# Results for point defects in crystals that contain gallium: defect formation energy and gap between filled and empty levels

Each row gives the calculated defect formation energy and gap between filled and empty levels for one of 15 point defects in crystals that contain gallium. The calculations used PBE, run in Quantum ESPRESSO 7.5.

```
crystal      crystal structure                                                                       defect  defect formation energy (eV)  gap between filled and empty levels (eV)
GaBO3                     R-3c                                                  O vacancy, cell of 39 atoms                           5.7                                      2.89
Al2GaN3                   P3m1  Al-on-Ga antisite, +2% biaxial strain in the (0001) plane, cell of 24 atoms                          -1.8                                      2.82
ScGaN2                    R-3m  Ga-on-Sc antisite, +1% biaxial strain in the (0001) plane, cell of 28 atoms                           3.9                                      1.77
AlGa3P4                   Pmm2                            Al-on-Ga antisite (site 2 of 2), cell of 32 atoms                          -0.4                                      1.63
AlGaInP3                  Imm2                                          In-on-Ga antisite, cell of 30 atoms                           0.4                                      1.44
Al3GaIn2N6                P3m1                            Ga-on-In antisite (site 1 of 2), cell of 36 atoms                          -1.5                                      0.88
AlGaInN3                  P3m1                                             N interstitial, cell of 37 atoms                           3.2                                      0.46
Ga2Cu2Se3S                  C2                                                  S vacancy, cell of 31 atoms                           2.5                                      0.42
GaN                   wurtzite   N interstitial, +3.6% biaxial strain in the (0001) plane, cell of 37 atoms                           3.7                                      0.35
GaInP2                   P-4m2                                           P-on-Ga antisite, cell of 32 atoms                           2.5                                      0.09
Ga5InP6                   P3m1                                    P vacancy (site 1 of 6), cell of 35 atoms                           3.3                                      0.00
GaIn2As2P                   Cm                                  Ga vacancy (next to 4 As), cell of 23 atoms                           3.2                                      0.00
Al3Ga3As2P4               Pmm2                                             H interstitial, cell of 25 atoms                           1.7                                      0.00
Al3GaSb4                    Cm                            Sb-on-Al antisite (site 3 of 3), cell of 32 atoms                           1.6                                      0.00
AlGaCu2O4                P-3m1                                                 Cu vacancy, cell of 31 atoms                           1.0                                      0.00
```

The data give no clear trend of gap between filled and empty levels with defect formation energy. The energies refer to neutral defects, with the pure elements as the source and sink of atoms.